**Computed maximum gap near the Fermi level and maximum atomic spin moment for point defects in crystals that contain aluminium**

This table gives calculated maximum gap near the Fermi level and maximum atomic spin moment for 17 point defects in crystals that contain aluminium. The calculations used PBEsol and were run in CP2K 2026.2. All structures had been relaxed with r2SCAN before these calculations.

```
crystal    crystal structure                                      defect  max. gap near the Fermi level (eV)  max. spin moment of an atom (μB)
BaAlBO3F2              P-62c                Ba vacancy, cell of 47 atoms                                 6.3                             0.188
Al2SiO5                  P-1                  Zn-doped, cell of 32 atoms                                 5.0                             0.322
LuAlO3                   R3c                                      25% Cd                                 3.7                             0.130
YAlO3                    R32                                     8.33% N                                 2.7                             0.794
AlGaB2N4                Amm2   N vacancy (next to 2 B), cell of 31 atoms                                 1.9                             0.396
LaAlO3                  R-3c                  Ru-doped, cell of 40 atoms                                 1.9                             0.791
Mg2AlAgS4              I-42m                  Cu-doped, cell of 40 atoms                                 1.8                             0.345
Al2SiGeO7                 Cm                  Sb-doped, cell of 44 atoms                                 1.7                             0.556
ScAl2N3               P6_3mc           Sc interstitial, cell of 49 atoms                                 1.6                             0.509
TaNbAl2O8                 Cm                                     4.17% P                                 1.5                             0.700
Al2GaInO6                 Cm            F interstitial, cell of 31 atoms                                 1.4                             0.555
Al2CdSe4                 I-4                  Bi-doped, cell of 35 atoms                                 1.4                             0.693
AlN              zinc blende                  Ni-doped, cell of 54 atoms                                 1.4                             1.676
Al5As2P3               I-4m2                As vacancy, cell of 49 atoms                                 0.7                             0.193
AlAgO2                Pna2_1                  Zn-doped, cell of 32 atoms                                 0.5                             0.103
AlBAs2            I2_12_12_1  As vacancy (site 3 of 3), cell of 31 atoms                                 0.5                             0.369
AlAs             zinc blende                  Fe-doped, cell of 54 atoms                                 0.2                             3.778
```

The maximum atomic spin moment and the maximum gap near the Fermi level show no clear relation in this table. In the table, 3 crystals contain arsenic. Their mean maximum atomic spin moment is 1.447 μB, compared with 0.554 μB for the rest. By maximum atomic spin moment, Fe-doped AlAs comes out on top with 3.778 μB and Zn-doped AlAgO2 at the bottom with 0.103 μB.